Calculated Fermi velocity and lattice parameter a of crystals of the WC type

Listed here are the Fermi velocity and lattice parameter a of 12 crystals of the WC type, as obtained from LDA calculations run in GPAW 26.7.0.

| crystal | mean Fermi velocity (×10⁵ m/s) | a (Å) |
|---|---|---|
| AgAu | 12.330 | 2.8497 |
| ZnAg | 11.496 | 2.8193 |
| AgPd | 7.023 | 2.7526 |
| MoN | 6.491 | 2.8245 |
| IrMo | 5.936 | 2.7321 |
| MoC | 5.757 | 2.8718 |
| RuMo | 5.216 | 2.7199 |
| NbRu | 4.304 | 2.8174 |
| NiCu | 4.146 | 2.4382 |
| CuRu | 3.850 | 2.5842 |
| NbC | 3.820 | 3.0019 |
| TiN | 2.361 | 2.8494 |

Sorting the crystals by lattice parameter a does not bring the Fermi velocity into any recognisable order. The Fermi velocity ranges from 2.361 ×10⁵ m/s for TiN to 12.330 ×10⁵ m/s for AgAu. Averaged over the 3 crystals that contain silver, the Fermi velocity is 10.283 ×10⁵ m/s. The remaining crystals give a mean of 4.653 ×10⁵ m/s. Although ZnAg and MoN agree closely in lattice parameter a (2.8193 Å, 2.8245 Å), they differ clearly in Fermi velocity (11.496 ×10⁵ m/s, 6.491 ×10⁵ m/s).